The following table gives surface energy and mean nearest-neighbour distance for 8 films that contain strontium. The values were obtained from PET-OMAD-S calculations performed with UPET.

```
crystal,crystal structure,film,surface energy (J/m²),mean nearest-neighbour distance (Å)
Sr2ZnWO6(010),P2_1/c,11.4 Å,1.213,1.996
SrAl2Si2(11-20),P-3m1,12.5 Å,0.912,2.610
SrZrAl2Ge2(010),Imm2,4.2 Å,0.865,2.638
SrCaZn4P4(010),C2/m,6.0 Å,0.824,2.476
SrLiSb(010),Pnma,9.5 Å,0.680,2.884
SrN2(100),I4/mmm,13.5 Å,0.570,1.655
SrMg2Bi2(11-20),P-3m1,7.3 Å,0.564,2.972
SrCu2SiS4(100),I-42m,12.3 Å,0.374,2.273
```

Of all entries, the mean nearest-neighbour distance is largest for SrMg2Bi2(11-20), at 2.972 Å, and smallest for SrN2(100), at 1.655 Å. Comparing mean nearest-neighbour distance with surface energy across the table reveals no clear trend.